**Table of net spin moment per atom and band gap on the k-point mesh for crystals of three elements**

For 10 crystals of three elements, the net spin moment per atom and band gap on the k-point mesh were calculated with PBE+U using VASP and are given below. Zero stands for any gap under 0.1 eV. Only the chemical formula is needed for the mean atomic mass, so it is not a result of the calculations.

\begin{tabular}{lrrr}
\hline
crystal & net moment per atom (μB) & mean atomic mass (u) & gap on the k-point mesh (eV) \\
\hline
EuBi2S4 (Pnma) & 1.00 & 100 & 1.3 \\
EuTl3Si7 (R-3c) & 0.71 & 87 & 0.0 \\
Eu2Zn5Al (Cmcm) & 1.83 & 82 & 0.0 \\
Gd2Fe17C (C2/m) & 1.17 & 64 & 0.0 \\
Eu2Mn12P7 (P-6) & 0.20 & 56 & 0.0 \\
Y3MnO6 (Cmc2\_1) & 0.40 & 42 & 0.7 \\
NiRh2F8 (P2\_1/c) & 0.26 & 38 & 0.0 \\
K3Ni2F7 (I4/mmm) & 0.00 & 31 & 5.8 \\
Na5CoO4 (Pmn2\_1) & 0.00 & 24 & 1.7 \\
Na5VF9 (Pmc2\_1) & 0.07 & 22 & 1.8 \\
\hline
\end{tabular}

The net spin moment per atom and the band gap on the k-point mesh tend to run in opposite directions: a larger net spin moment per atom usually comes with a smaller band gap on the k-point mesh. The tendency fails for EuBi2S4 and Eu2Mn12P7. Although EuBi2S4 has the larger net spin moment per atom, 1.00 μB against 0.20 μB, its band gap on the k-point mesh of 1.3 eV is larger than the 0.0 eV of Eu2Mn12P7. The mean band gap on the k-point mesh is 2.5 eV for the 3 crystals that contain fluorine and 0.5 eV for all others.